### Computed volume per atom, density of states near the Fermi level and formation energy of crystals that contain tellurium

This table collects volume per atom, density of states near the Fermi level and formation energy for 7 crystals that contain tellurium, each calculated with rev-vdW-DF2 in VASP.

\begin{tabular}{lrrrr}
\hline
crystal & structure & volume per atom (Å³) & DOS within 0.2 eV of the Fermi level (states/eV per atom) & formation energy (eV/atom) \\
\hline
NiPTe3 & C2/m & 24.8 & 0.641 & -0.0061 \\
NiPTe3 & R-3 & 23.9 & 0.712 & -0.0141 \\
MoTe2 & CdI2 type & 25.5 & 0.375 & -0.0837 \\
TiMoSnTe6 & Cm & 27.4 & 0.513 & -0.3074 \\
Ga2TeSe2 & R-3m & 23.8 & 0.301 & -0.3398 \\
ZrMoTe2Se2 & Pm & 24.6 & 0.547 & -0.6523 \\
CrTeO6 & Amm2 & 13.4 & 0.223 & -1.1947 \\
\hline
\end{tabular}

Crystals with a higher formation energy mostly have a higher density of states near the Fermi level as well. The trend does not hold for MoTe2 and ZrMoTe2Se2. Although the formation energy of MoTe2 is higher (-0.0837 eV/atom versus -0.6523 eV/atom), its density of states near the Fermi level is lower (0.375 states/eV per atom versus 0.547 states/eV per atom). Density of states near the Fermi level ranges from 0.223 states/eV per atom for CrTeO6 up to 0.712 states/eV per atom for NiPTe3 (R-3).